Table of density of states near the Fermi level and Fermi velocity for crystals of two elements

This file holds density of states near the Fermi level and Fermi velocity for 15 crystals of two elements. The values come from rVV10 calculations run in VASP 6.6.1. The structures used here come from an earlier relaxation with PBEsol. The mean atomic mass is not a calculated result. It follows from the formula.

| crystal | structure | DOS within 0.2 eV of the Fermi level (states/eV per atom) | mean Fermi velocity (×10⁵ m/s) | mean atomic mass (u) |
|---|---|---|---|---|
| NbW2 | P-3m1 | 0.429 | 8.13 | 154 |
| WP | WC type | 0.379 | 6.84 | 107 |
| NiSi | Pmmn | 0.273 | 5.79 | 43 |
| ZrC | rock salt | 0.151 | 5.57 | 52 |
| RuMo | WC type | 0.895 | 5.12 | 99 |
| ZrN | NiAs type | 0.262 | 4.65 | 53 |
| MnAl | P4/mmm | 0.553 | 4.64 | 41 |
| FeNi | P4/mmm | 0.647 | 4.46 | 57 |
| FeW3 | Fm-3m | 0.578 | 3.25 | 152 |
| CoNi2 | P-3m1 | 1.184 | 3.08 | 59 |
| Ba2N | R-3m | 0.657 | 2.77 | 96 |
| Fe3Ni | Cu3Au type | 1.450 | 2.45 | 57 |
| VP | NiAs type | 0.618 | 2.44 | 41 |
| Fe3Pd | Fm-3m | 1.032 | 2.35 | 68 |
| Sc3Pb | I4/mmm | 1.413 | 1.76 | 86 |

The density of states near the Fermi level is highest for Fe3Ni and lowest for ZrC. The values are 1.450 states/eV per atom and 0.151 states/eV per atom. Sorting by Fermi velocity roughly reverses the order by density of states near the Fermi level. Crystals with a higher Fermi velocity mostly have a lower density of states near the Fermi level. One exception is RuMo. It has a higher Fermi velocity than FeW3 (5.12 ×10⁵ m/s against 3.25 ×10⁵ m/s), but its density of states near the Fermi level is higher (0.895 states/eV per atom against 0.578 states/eV per atom). Fe3Ni and VP have nearly the same Fermi velocity (2.45 ×10⁵ m/s and 2.44 ×10⁵ m/s). Their density of states near the Fermi level differs clearly: 1.450 states/eV per atom against 0.618 states/eV per atom.